This table collects calculated formation energy and volume per atom for 12 crystals that contain aluminium, obtained with PBEsol in Quantum ESPRESSO.

```json
[
  {"crystal": "La4Al3GaO12", "structure": "R-3", "formation energy (eV/atom)": -3.25, "volume per atom (Å³)": 11.0},
  {"crystal": "TiAl2PbO6", "structure": "P4/mmm", "formation energy (eV/atom)": -2.27, "volume per atom (Å³)": 10.0},
  {"crystal": "Al2PdO4", "structure": "spinel", "formation energy (eV/atom)": -2.04, "volume per atom (Å³)": 10.2},
  {"crystal": "Al2GaN3", "structure": "I-4m2", "formation energy (eV/atom)": -1.18, "volume per atom (Å³)": 10.8},
  {"crystal": "Al2GaInSe6", "structure": "P-3m1", "formation energy (eV/atom)": -0.53, "volume per atom (Å³)": 23.4},
  {"crystal": "AlGa2AsP2", "structure": "C222_1", "formation energy (eV/atom)": -0.42, "volume per atom (Å³)": 21.0},
  {"crystal": "AlCo4CuSe8", "structure": "F-43m", "formation energy (eV/atom)": -0.40, "volume per atom (Å³)": 17.7},
  {"crystal": "AlNiCu", "structure": "I4mm", "formation energy (eV/atom)": -0.35, "volume per atom (Å³)": 11.7},
  {"crystal": "AlMo3", "structure": "Pm-3n", "formation energy (eV/atom)": -0.24, "volume per atom (Å³)": 14.9},
  {"crystal": "Al3InAu2", "structure": "Fmm2", "formation energy (eV/atom)": -0.20, "volume per atom (Å³)": 18.2},
  {"crystal": "AlGa2As2N", "structure": "I-4m2", "formation energy (eV/atom)": -0.19, "volume per atom (Å³)": 18.4},
  {"crystal": "AlIn3Sb2P2", "structure": "R3m", "formation energy (eV/atom)": -0.09, "volume per atom (Å³)": 28.5}
]
```

Among these crystals, the formation energy is highest for AlIn3Sb2P2 (-0.09 eV/atom) and lowest for La4Al3GaO12 (-3.25 eV/atom). In general, the formation energy is higher where the volume per atom is larger. An exception appears when Al2GaInSe6 is compared with AlMo3. With a volume per atom of 23.4 Å³ against 14.9 Å³, Al2GaInSe6 has the larger volume per atom, while its formation energy (-0.53 eV/atom) is lower than that of AlMo3 (-0.24 eV/atom). Another exception concerns La4Al3GaO12 and Al2PdO4. The volume per atom of La4Al3GaO12 is larger (11.0 Å³ against 10.2 Å³), but its formation energy is lower (-3.25 eV/atom against -2.04 eV/atom for Al2PdO4). These results do not establish that every crystal listed can be synthesised. Some of the crystals are known only from calculations.